Calculated values: mean nearest-neighbour distance and minimum direct gap of crystals that contain oxygen

The following table gives calculated mean nearest-neighbour distance and minimum direct gap for 14 crystals that contain oxygen. The calculations used PBE as implemented in VASP.

| crystal | structure | mean nearest-neighbour distance (Å) | minimum direct gap (eV) |
|---|---|---|---|
| WO3 | P4/ncc | 1.84 | 0.78 |
| MgTiCu2O4 | C2/m | 1.89 | 0.92 |
| CaHfMoO6 | F-43m | 2.03 | 1.37 |
| Al3BiAs2O12 | C2 | 1.75 | 1.84 |
| TaNbO5 | Imma | 1.94 | 2.02 |
| LiNbO3 | P4/mbm | 2.06 | 2.12 |
| Sr2MgMoO6 | I4/m | 2.08 | 2.21 |
| Mg2SiO4 | P6_3mc | 1.72 | 2.78 |
| ZrSiGe2O6 | Amm2 | 1.82 | 3.14 |
| BaCaYTaO6 | F-43m | 2.22 | 3.37 |
| AlBiO3 | R-3 | 1.95 | 3.46 |
| Sc2SiSnO7 | Cm | 1.84 | 3.93 |
| BaCaHf2O6 | I-42m | 2.20 | 4.08 |
| MgBe3O4 | P3m1 | 1.67 | 4.64 |

BaCaYTaO6 shows the largest mean nearest-neighbour distance in the table (2.22 Å), while MgBe3O4 shows the smallest mean nearest-neighbour distance (1.67 Å). Knowing the mean nearest-neighbour distance of one of these crystals gives little indication of its minimum direct gap. Although their mean nearest-neighbour distance is almost equal (1.84 Å for WO3, 1.82 Å for ZrSiGe2O6), the two crystals differ markedly in minimum direct gap, with 0.78 eV and 3.14 eV.